**Minimum direct gaps in a set of crystals with the rock-salt structure**

The following table covers 6 crystals with the rock-salt structure. Their minimum direct gaps are not measured values but results of LDA calculations that I carried out with PySCF. The structures used here had previously been relaxed with PBE. The mean atomic mass in the table is not a result of the calculations but follows from the chemical formula.

```json
[
  {"crystal": "CaSe", "minimum direct gap (eV)": 2.908, "mean atomic mass (u)": 59.52},
  {"crystal": "NaBr", "minimum direct gap (eV)": 3.633, "mean atomic mass (u)": 51.45},
  {"crystal": "CaO", "minimum direct gap (eV)": 3.889, "mean atomic mass (u)": 28.04},
  {"crystal": "BaO", "minimum direct gap (eV)": 1.960, "mean atomic mass (u)": 76.66},
  {"crystal": "SrO", "minimum direct gap (eV)": 3.378, "mean atomic mass (u)": 51.81},
  {"crystal": "PbTe", "minimum direct gap (eV)": 0.715, "mean atomic mass (u)": 167.40}
]
```

The minimum direct gap is largest for CaO and smallest for PbTe, with values of 3.889 eV and 0.715 eV. Sorted by mean atomic mass, the crystals stand in exactly the reverse of their order by minimum direct gap. Each step down the group in CaO 3.889 eV, SrO 3.378 eV, BaO 1.960 eV brings a decrease in minimum direct gap.